Point defects in crystals that contain oxygen: calculated maximum shift of a host atom, defect formation energy and gap between filled and empty levels

The table below lists the maximum shift of a host atom, defect formation energy and gap between filled and empty levels of 13 point defects in crystals that contain oxygen, all calculated with PBEsol in VASP.

```
crystal,crystal structure,defect,max. shift of a host atom (Å),defect formation energy (eV),gap between filled and empty levels (eV)
AlGaIn2O6,R3,"In vacancy (site 1 of 2), cell of 39 atoms",0.21,7.99,0.00
BaTi2PbO6,P4mm,"Pb interstitial, cell of 31 atoms",0.99,7.25,0.00
Ta2O5,Cmmm,"Au interstitial, cell of 29 atoms",0.56,3.40,0.00
Ir2Pb2O7,Fd-3m,"Ir interstitial, cell of 45 atoms",0.96,5.90,0.00
ZnO,wurtzite,"Cu interstitial, cell of 37 atoms",1.09,3.35,0.00
MgZnO2,P3m1,"Cu interstitial, cell of 37 atoms",1.11,3.95,0.00
Ti3N2O3,Cmcm,"O vacancy (3-fold site), cell of 47 atoms",0.32,4.95,0.00
ZrHf2TiO8,P-42m,"Ti interstitial, cell of 25 atoms",0.12,1.36,0.71
MgZn5O6,P3m1,"Mg-on-Zn antisite (site 1 of 5), cell of 36 atoms",0.04,-2.45,1.02
GeSnO4,Pnc2,"Ge-on-Sn antisite, cell of 24 atoms",0.15,0.20,1.03
AlInO3,R32,"Al-on-In antisite, cell of 40 atoms",0.24,-3.44,2.45
SiO2,C2,"O vacancy (site 4 of 5), cell of 35 atoms",0.32,5.81,4.68
Al3GaO6,R3,"Al-on-Ga antisite, cell of 40 atoms",0.06,-2.95,4.94
```

The two ends of the range in maximum shift of a host atom are marked by the Cu interstitial in MgZnO2, with 1.11 Å, and by the Mg-on-Zn antisite in MgZn5O6, with 0.04 Å. In these crystals, a larger gap between filled and empty levels generally goes along with a smaller maximum shift of a host atom. A counterexample is provided by the O vacancy in SiO2, whose gap between filled and empty levels of 4.68 eV is larger than the 0.71 eV of the Ti interstitial in ZrHf2TiO8, while its maximum shift of a host atom of 0.32 Å is larger than that of the Ti interstitial in ZrHf2TiO8, which is 0.12 Å. Separating the table into the 3 crystals that contain aluminium and the rest gives mean values of the maximum shift of a host atom of 0.17 Å and 0.57 Å respectively.

Defect energies are stated for neutral defects, with atoms exchanged with the pure elements.